# Calculated minimum direct gaps of crystals of three elements

The following minimum direct gaps of 8 crystals of three elements come from calculations I ran in FLEUR with LDA (VWN). I took the structures from an earlier relaxation at the PBE+D3(BJ) level. Unlike the other columns, the mean atomic mass is fixed by the formula.

```
crystal	mean atomic mass (u)	minimum direct gap (eV)
ZrHfO4 (C2/m)	56	4.158
LiInBr4 (Cmmm)	74	1.266
Al4Se3S (P3m1)	47	1.986
GaInS2 (P-6m2)	62	0.812
Pt3SnS8 (P-3m1)	80	0.180
Sn3PbO4 (Amm2)	78	1.557
ZnSnO2 (P4mm)	54	1.794
MgSnO2 (Imma)	44	1.773
```

Where the mean atomic mass is higher, the minimum direct gap tends to be smaller. ZrHfO4 and MgSnO2 go against this: ZrHfO4 has the higher mean atomic mass of the two (56 u against 44 u), yet its minimum direct gap is larger (4.158 eV against 1.773 eV).